Calculated distance to the site's neighbours, substitution energy and change in volume per atom of point defects in crystals that contain nitrogen

We compute the distance to the site's neighbours, substitution energy and change in volume per atom of 18 point defects in crystals that contain nitrogen with PBE, using Quantum ESPRESSO, and collect the results in the table below.

```
crystal     crystal structure                      defect  mean distance to neighbours (Å)  substitution energy (eV)  change in volume (%)
V3CN2                   P-3m1   B-doped, cell of 24 atoms                            2.096                     0.314                   0.6
NbN                   WC type  Ta-doped, cell of 36 atoms                            2.224                    -0.013                   0.0
Ta3NbN4                  Pmm2  Zr-doped, cell of 32 atoms                            2.287                    -0.200                   0.8
GaN                  wurtzite  Ge-doped, cell of 36 atoms                            2.288                     5.081                   4.6
Si3N4                    P31c  Ge-doped, cell of 28 atoms                            1.837                     2.596                   1.6
Sc2GaInN4              I4/mmm  Co-doped, cell of 32 atoms                            2.124                     1.116                  -0.3
Sc5AlN6                  C2/m   C-doped, cell of 24 atoms                            2.264                     3.810                   0.9
GaIn3N4                 P-43m  Mg-doped, cell of 32 atoms                            2.115                     0.587                   0.8
ScN                 rock salt  Hf-doped, cell of 32 atoms                            2.229                    -0.595                   0.1
TiNbCN                    R3m  Mo-doped, cell of 28 atoms                            2.195                     2.374                   0.4
WMoN2                P6_3/mmc  Zr-doped, cell of 32 atoms                            2.270                    -2.694                   1.0
Si5Ge7N16                  P1   O-doped, cell of 28 atoms                            1.935                    -0.372                   1.7
InN               zinc blende  Mg-doped, cell of 32 atoms                            2.121                    -0.248                  -1.1
Sc2GaIn3N6               P4mm  Cd-doped, cell of 48 atoms                            2.428                     5.688                   0.8
YSc4N5                   R-3m  Si-doped, cell of 30 atoms                            2.518                     5.930                   4.5
MoN                    P6_3mc   W-doped, cell of 32 atoms                            2.168                     0.436                   0.1
Al4P3N                  P-43m  Ge-doped, cell of 32 atoms                            2.441                     2.164                   0.9
Ga2PN                   P-4m2   S-doped, cell of 32 atoms                            2.474                    -1.173                   3.8
```

We find no clear trend linking the substitution energy to the change in volume per atom across these crystals. Of all entries, Si-doped YSc4N5 shows the highest substitution energy, at 5.930 eV, while Zr-doped WMoN2 shows the lowest substitution energy, at -2.694 eV.